This table holds shear modulus and electron mean free path at 300 K for 6 crystals of space group F-43m that contain molybdenum, all calculated in the unnamed code at the r2SCAN level.

```
crystal   shear modulus (GPa)  electron mean free path at 300 K (nm)
TaWMo2                  116.0                                   18.4
TiNbRhMo                 94.2                                   12.8
AlCuWMo                  52.6                                    7.3
TiNbRuMo                 94.0                                    5.8
TaRuWMo                 124.6                                    2.8
TiNiWMo                  79.8                                    1.6
```

Shear modulus and electron mean free path at 300 K show no clear relation in this table. Similar shear modulus does not mean similar electron mean free path at 300 K. TiNbRhMo: 94.2 GPa, 12.8 nm. TiNbRuMo: 94.0 GPa, 5.8 nm.